This table holds calculated ionisation energy, electron affinity and band gap for 12 films with (100) faces. The method is RPBE, the program GPAW. Before these calculations, all structures had been relaxed with PBEsol.

```
crystal          crystal structure                    film  ionisation energy (eV)  electron affinity (eV)  band gap (eV)
GeSnO4(100)                   Cmmm                   6.5 Å                     7.9                    6.70            1.2
TaNO(100)                     C2/m                   6.2 Å                     7.3                    4.97            2.3
AgIO4(100)                   I-42m                   7.8 Å                     6.4                    5.91            0.5
Zr3Se2O4(100)                    –  8 Å, Se at the surface                     6.3                    4.36            1.9
Li2GeO3(100)                Cmc2_1                   9.6 Å                     6.0                    2.14            3.9
Zn4CdSe4S(100)                Imm2                   6.0 Å                     5.6                    3.53            2.1
Zn6TeSe3S2(100)                 C2                   6.0 Å                     5.3                    3.47            1.8
AlFeF5(100)                   Immm                   3.6 Å                     4.8                    4.05            0.7
Si5Ge2C3(100)                   C2                  15.3 Å                     4.5                    4.07            0.4
HfO2(100)                 P4_2/nmc                   5.3 Å                     4.4                    1.88            2.5
Al3BiAs2(100)                I-4m2                   8.3 Å                     4.3                    3.87            0.4
Si2Sn(100)                I4_1/amd         8.2 Å, H-capped                     4.3                    3.45            0.8
```

As a rule, where the ionisation energy is higher, the electron affinity is larger too. Exceptions exist. For Li2GeO3(100), the ionisation energy is 6.0 eV and the electron affinity 2.14 eV, for Si5Ge2C3(100) they are 4.5 eV and 4.07 eV, so the ionisation energy of Li2GeO3(100) is higher while its electron affinity is smaller. Zn4CdSe4S(100) is a further exception: its ionisation energy is higher than that of AlFeF5(100) (5.6 eV against 4.8 eV), yet its electron affinity is smaller (3.53 eV against 4.05 eV). The electron affinity is largest for GeSnO4(100) and smallest for HfO2(100), at 6.70 eV and 1.88 eV.